Crystals that contain hydrogen: calculated elastic constant C12, Debye temperature, formation energy and band gap

This table collects our r2SCAN results for the elastic constant C12, Debye temperature, formation energy and band gap of 12 crystals that contain hydrogen. We run all calculations in VASP.

```
crystal   structure  C12 (GPa)  elastic Debye temperature (K)  formation energy (eV/atom)  band gap (eV)
KMgBiH6        P3m1       5.19                            189                        0.09            2.8
HfH2         I4/mmm     115.51                            245                       -0.54            0.0
SrAlSnH        P3m1      31.27                            328                       -0.55            0.9
LaH2       fluorite      49.54                            359                       -0.75            0.0
CoPtH6          R-3      24.62                            365                        0.13            0.0
GaIn3H12       R-3m      14.25                            383                        0.26            0.9
SrAlGeH        P3m1      36.50                            401                       -0.62            1.0
Sc3GaH12       R-3m      18.15                            431                       -0.11            1.6
SrAlSiH        P3m1      39.63                            464                       -0.53            0.9
CaMgFeH6      F-43m      28.60                            687                       -0.44            2.2
Al3GaH12       R-3m      14.80                            697                        0.02            2.6
ScH2       fluorite      60.58                            810                       -0.75            0.0
```

We see formation energy and elastic constant C12 move in opposite directions in most rows: a crystal with a higher formation energy usually has a lower elastic constant C12. The tendency does not hold for HfH2 and LaH2. Although HfH2 has the higher formation energy of the two, -0.54 eV/atom against -0.75 eV/atom, its elastic constant C12 of 115.51 GPa is higher than the 49.54 GPa of LaH2. HfH2 has the highest elastic constant C12 in the table, 115.51 GPa, and KMgBiH6 has the lowest elastic constant C12, 5.19 GPa.